# Calculated maximum atomic spin moment and maximum gap near the Fermi level of point defects in crystals that contain oxygen

The following table reports calculated maximum atomic spin moment and maximum gap near the Fermi level for 14 point defects in crystals that contain oxygen. The calculations were made with RPBE, and VASP 6.6.1 was used throughout. All structures used here were first relaxed with r2SCAN.

| crystal | crystal structure | defect | max. spin moment of an atom (μB) | max. gap near the Fermi level (eV) |
|---|---|---|---|---|
| Li2TaNbO6 | R3 | Li-on-Ta antisite, cell of 40 atoms | 0.829 | 2.5 |
| Zr3HfO8 | I-42m | Ta-doped, cell of 48 atoms | 0.631 | 3.9 |
| LaAlO3 | I4/mcm | Al vacancy, cell of 39 atoms | 0.204 | 3.6 |
| SiGe3O8 | C2 | 16.7% Bi | 0.255 | 3.0 |
| Mg7ZnO8 | Cmmm | Mg vacancy (site 3 of 4), cell of 63 atoms | 0.190 | 3.8 |
| ScTaO4 | P2/c | Ta-on-Sc antisite, cell of 24 atoms | 0.898 | 3.6 |
| Sr3As2O8 | R-3m | Sn-doped, cell of 26 atoms | 0.269 | 3.3 |
| Ag2ReTcO8 | I-4 | Ag vacancy (site 1 of 2), cell of 23 atoms | 0.208 | 2.0 |
| ScAl2InO6 | R3 | Al vacancy (site 2 of 2), cell of 39 atoms | 0.422 | 3.2 |
| Sr2GaSbO6 | I4/m | Sb vacancy, cell of 39 atoms | 0.553 | 2.2 |
| Ge2SnO6 | C2 | Ag-doped, cell of 36 atoms | 0.267 | 1.5 |
| ZrHfTi2O8 | Pm | P-doped, cell of 24 atoms | 0.344 | 0.9 |
| LaYP2O8 | I-4m2 | P vacancy (site 2 of 2), cell of 35 atoms | 1.127 | 2.7 |
| MgCdSn2O6 | R3 | Bi-doped, cell of 40 atoms | 0.134 | 0.9 |

- The values of maximum atomic spin moment lie between 0.134 μB, found for Bi-doped MgCdSn2O6, and 1.127 μB, found for the P vacancy in LaYP2O8.
- The maximum atomic spin moment and the maximum gap near the Fermi level do not appear to be related in any systematic way here.
- Although the maximum atomic spin moment of the Al vacancy in LaAlO3 (0.204 μB) is close to that of the Ag vacancy in Ag2ReTcO8 (0.208 μB), their maximum gaps near the Fermi level differ markedly: 3.6 eV against 2.0 eV.